Calculated Young's modulus, formation energy and maximum zone-centre phonon frequency without LO shift of crystals that contain antimony

Below are 14 crystals that contain antimony. The Young's modulus, formation energy and maximum zone-centre phonon frequency without LO shift shown for them are PET-OMat-S results from UPET.

```
crystal,structure,Young's modulus (GPa),formation energy (eV/atom),"max. phonon at Γ, no LO shift (cm⁻¹)"
LaSb,rock salt,66.96,-1.266,108.25
Al5In2Sb5P2,Cm,70.58,-0.200,380.95
CuRhSbAs,P3m1,51.76,-0.182,229.85
In6SbP5,P3m1,67.46,-0.179,312.11
BiSb3Te5Se,Cm,17.41,-0.171,163.12
Ga2In3Sb3As2,Imm2,59.54,-0.156,212.08
AlGa5Sb6,Cm,68.55,-0.138,303.81
In4Sb3P,P-43m,52.82,-0.113,258.28
In2Co3Pd3Sb2,Pmm2,84.39,-0.105,298.41
Fe2SbAs,Amm2,134.06,-0.038,271.11
GaB2Sb2As,Imm2,141.20,0.183,593.37
GaB3Sb2AsP,Pm,151.54,0.233,618.93
InTlSbN,P3m1,16.20,0.239,471.86
InB2Sb3,Imm2,95.52,0.372,528.69
```

Put the maximum zone-centre phonon frequency without LO shift next to the formation energy. Where the maximum zone-centre phonon frequency without LO shift is higher, the formation energy is mostly higher as well. Compare Al5In2Sb5P2 with In4Sb3P. The maximum zone-centre phonon frequency without LO shift is 380.95 cm⁻¹ for Al5In2Sb5P2 and 258.28 cm⁻¹ for In4Sb3P. The formation energy is -0.200 eV/atom for Al5In2Sb5P2 and -0.113 eV/atom for In4Sb3P. So here the trend breaks, since the formation energy of Al5In2Sb5P2 is lower. One more exception involves In6SbP5 and Fe2SbAs. On maximum zone-centre phonon frequency without LO shift, In6SbP5 is ahead with the higher value: 312.11 cm⁻¹ against 271.11 cm⁻¹. On formation energy, though, In6SbP5 comes out lower: -0.179 eV/atom against -0.038 eV/atom. 3 of the crystals contain boron. Their average formation energy comes to 0.263 eV/atom. The other crystals average -0.210 eV/atom.

A word of caution. Some of these crystals exist only on paper. Calculations of this kind cannot tell whether they can be made.